**Young's modulus, elastic constant C12 and elastic constant C11 of crystals of three elements: calculated values**

This exercise uses calculated data for 15 crystals of three elements. The table gives Young's modulus, elastic constant C12 and elastic constant C11, obtained with PBEsol+D3 in GPAW.

| crystal | Young's modulus (GPa) | C12 (GPa) | C11 (GPa) |
|---|---|---|---|
| CsNa2Bi (Heusler) | 26.25 | 7.9 | 36.49 |
| CsNa2Sb (Heusler) | 27.56 | 8.8 | 41.06 |
| CsNa2As (Heusler) | 11.67 | 9.4 | 41.81 |
| CsCdBr3 (cubic perovskite) | 42.28 | 20.3 | 61.84 |
| CsGeBr3 (cubic perovskite) | 43.92 | 13.2 | 65.22 |
| Mg3ZnSe4 (P-43m) | 45.91 | 49.9 | 69.16 |
| CsZnCl3 (cubic perovskite) | 60.61 | 31.6 | 69.80 |
| Cd3Te2Se (I-4m2) | 38.10 | 33.0 | 73.95 |
| In2BiAs (P-4m2) | 46.22 | 29.5 | 74.89 |
| Zn3Te2Se (I-4m2) | 66.36 | 30.1 | 100.39 |
| Al3Sb2As (P3m1) | 80.34 | 39.0 | 107.55 |
| GeSeS (P3m1) | 55.98 | 48.5 | 131.36 |
| Al3AsP2 (P3m1) | 110.33 | 56.0 | 150.74 |
| Ga3AsP2 (P3m1) | 119.43 | 53.2 | 156.20 |
| SiGeC6 (P-4m2) | 575.74 | 34.4 | 626.65 |

The Young's modulus and the elastic constant C11 go roughly hand in hand here. A higher Young's modulus generally comes with a higher elastic constant C11. An exception to the trend: CsGeBr3 has a higher Young's modulus than Cd3Te2Se (43.92 GPa against 38.10 GPa), but a lower elastic constant C11 (65.22 GPa against 73.95 GPa). Look at the column for the elastic constant C11. Its largest entry, 626.65 GPa, is that of SiGeC6. Its smallest entry, 36.49 GPa, is that of CsNa2Bi. We now average the elastic constant C11 over two groups. For the 3 crystals that contain germanium, the mean is 274.41 GPa. For all others it is 81.99 GPa. Take CsNa2As 41.81 GPa, CsNa2Sb 41.06 GPa, CsNa2Bi 36.49 GPa. From one member to the next, a single element is replaced by the one below it in its group. Each step decreases the elastic constant C11.